This table collects calculated bulk modulus and formation energy for 15 crystals that contain aluminium, obtained with HSE06 in the unnamed plane-wave code.

| crystal | bulk modulus (GPa) | formation energy (eV/atom) |
|---|---|---|
| AlIn3Se4 (Pm-3m) | 61.44 | −0.43 |
| Al2Co (antifluorite) | 128.45 | −0.08 |
| Ti2AlMo (P4/mmm) | 148.39 | −0.37 |
| BaCaAlRuO6 (F-43m) | 185.32 | −2.33 |
| Ca2AlRuO6 (Fm-3m) | 194.85 | −2.37 |
| Zn3Al (Cu3Au type) | 73.39 | 0.04 |
| Al5Mo (R32) | 128.98 | −0.27 |
| Al10WMo (P321) | 134.33 | −0.23 |
| Al3Ni2Ru (P4/mmm) | 185.53 | −0.80 |
| AlCo2Ge2 (P-3m1) | 156.04 | −0.10 |
| AlCu5Hg2 (I4/mmm) | 107.75 | −0.04 |
| Al2CuIr (Heusler) | 182.75 | −0.69 |
| ZnAl2Te4 (P-42m) | 36.50 | −0.60 |
| Al4Ni3Pt (Cmmm) | 177.26 | −0.82 |
| Ta2Al3Pt (P6_3/mmc) | 192.62 | −0.74 |

As a tendency, the bulk modulus and the formation energy move in opposite directions. AlCo2Ge2 has a higher bulk modulus than ZnAl2Te4, 156.04 GPa against 36.50 GPa. Its formation energy is nevertheless higher, −0.10 eV/atom against −0.60 eV/atom. A similar bulk modulus does not imply a similar formation energy: BaCaAlRuO6 and Al3Ni2Ru have bulk moduli of 185.32 GPa and 185.53 GPa but formation energies of −2.33 eV/atom and −0.80 eV/atom. Among these crystals, the formation energy is highest for Zn3Al (0.04 eV/atom) and lowest for Ca2AlRuO6 (−2.37 eV/atom).